Minimum direct gap, electron affinity and ionisation energy across films that contain zinc

So what we're looking at is minimum direct gap, electron affinity and ionisation energy for 11 films that contain zinc, all calculated with LAK in VASP 6.6.1. We took the structures as relaxed with r2SCAN and then ran the calculations on them.

```
crystal,crystal structure,film,minimum direct gap (eV),electron affinity (eV),ionisation energy (eV)
ZnHgTeSe(11-20),P3m1,4.3 Å,2.247,3.55,5.8
ZnHgS2(11-20),R3m,7.9 Å,1.922,4.29,6.2
ZnBeHgTe3(010),Cm,8.5 Å,1.984,3.34,5.3
Zn2BeS3(11-20),P3m1,3.7 Å,4.030,2.69,6.7
ZnS(110),zinc blende,3.9 Å,3.416,2.99,6.4
Zn2AgBO4(100),I-42m,11.8 Å,1.139,5.57,6.7
Mg5ZnO6(010),Cmmm,19.0 Å,4.159,1.59,4.5
Zn2BeTeS2(010),Imm2,7.8 Å,2.149,2.92,5.0
ZnO(110),rock salt,9.1 Å,0.542,4.82,5.4
CaZn2P2(11-20),P-3m1,8.0 Å,1.844,2.69,4.5
ZnTe(110),zinc blende,4.3 Å,2.791,2.80,5.5
```

Now compare electron affinity with minimum direct gap: crystals with a larger electron affinity mostly have a smaller minimum direct gap. Against the trend, ZnHgTeSe(11-20) has a larger electron affinity than CaZn2P2(11-20), 3.55 eV against 2.69 eV, and a minimum direct gap that is larger, 2.247 eV against 1.844 eV. The minimum direct gap spans from 0.542 eV for ZnO(110) up to 4.159 eV for Mg5ZnO6(010).